A look at density of states near the Fermi level, mean nearest-neighbour distance and work function across films that contain palladium

We calculated density of states near the Fermi level, mean nearest-neighbour distance and work function for 8 films that contain palladium with PBEsol, using VASP, and put the results in the table below.

<table>
<tr><th>crystal</th><th>crystal structure</th><th>film</th><th>DOS within 0.2 eV of the Fermi level (states/eV per atom)</th><th>mean nearest-neighbour distance (Å)</th><th>work function (eV)</th></tr>
<tr><td>Pd2Pt3(100)</td><td>–</td><td>8 Å, Pd at the surface</td><td>1.7</td><td>2.6701</td><td>5.301</td></tr>
<tr><td>Ni3PdSi4(001)</td><td>–</td><td>11 Å, Pd at the surface</td><td>0.3</td><td>2.2759</td><td>4.590</td></tr>
<tr><td>NiPdSn2(100)</td><td>Pmn2_1</td><td>3.9 Å</td><td>0.8</td><td>2.5134</td><td>4.465</td></tr>
<tr><td>AuPd(11-20)</td><td>R-3m</td><td>4.2 Å</td><td>1.1</td><td>2.7123</td><td>5.129</td></tr>
<tr><td>TiPdSi2(010)</td><td>Pmc2_1</td><td>14.3 Å</td><td>0.6</td><td>2.4268</td><td>4.722</td></tr>
<tr><td>NiPdGe(100)</td><td>Pmn2_1</td><td>5.8 Å</td><td>0.6</td><td>2.3986</td><td>4.750</td></tr>
<tr><td>PdPtSi(100)</td><td>C2/m</td><td>9.8 Å</td><td>0.3</td><td>2.3994</td><td>4.806</td></tr>
<tr><td>BaPd2As2(100)</td><td>I4/mmm</td><td>4.4 Å</td><td>0.5</td><td>2.5803</td><td>3.458</td></tr>
</table>

Roughly speaking, crystals with a higher density of states near the Fermi level tend to have a larger mean nearest-neighbour distance too. One exception is TiPdSi2(010) against BaPd2As2(100): TiPdSi2(010) has the higher density of states near the Fermi level (0.6 states/eV per atom versus 0.5 states/eV per atom), but its mean nearest-neighbour distance is smaller, 2.4268 Å versus 2.5803 Å. AuPd(11-20) has the largest mean nearest-neighbour distance here, 2.7123 Å. At the other end is Ni3PdSi4(001), with 2.2759 Å.